**Results for crystals that contain scandium: minimum direct gap and formation energy**

The following 9 crystals that contain scandium were calculated with PBE in GPAW, and the table gives their minimum direct gap and formation energy. Unlike the other columns, the mean atomic mass is obtained from the formula and not computed.

| crystal | structure | minimum direct gap (eV) | mean atomic mass (u) | formation energy (eV/atom) |
|---|---|---|---|---|
| ScInTe3 | Cc | 1.2 | 109 | -0.692 |
| ScNbO4 | P-4m2 | 2.2 | 34 | -2.950 |
| LuScO3 | I4/mcm | 0.9 | 54 | -2.810 |
| K3ScI6 | Fm-3m | 2.4 | 92 | -1.454 |
| LaSc2BiO6 | I-42m | 2.2 | 53 | -2.836 |
| Y3Sc2AlN6 | P3m1 | 1.0 | 39 | -1.571 |
| ScInSe3 | R-3c | 1.1 | 79 | -1.000 |
| Sc3TaO7 | C222_1 | 3.5 | 39 | -3.251 |
| ScCuSO | Pmm2 | 0.5 | 39 | -1.664 |

The formation energy and the mean atomic mass broadly rise together: a higher formation energy usually comes with a higher mean atomic mass. A counterexample is Y3Sc2AlN6 against LuScO3: its formation energy is higher (-1.571 eV/atom against -2.810 eV/atom), but its mean atomic mass of 39 u is lower than the 54 u of LuScO3. Averaged over the 5 crystals that contain oxygen, the formation energy is -2.702 eV/atom, against -1.179 eV/atom for the remaining crystals. The formation energy ranges from -3.251 eV/atom for Sc3TaO7 to -0.692 eV/atom for ScInTe3.

Calculations of this type do not show that all of these crystals can be made. Some have not been made and exist only on paper.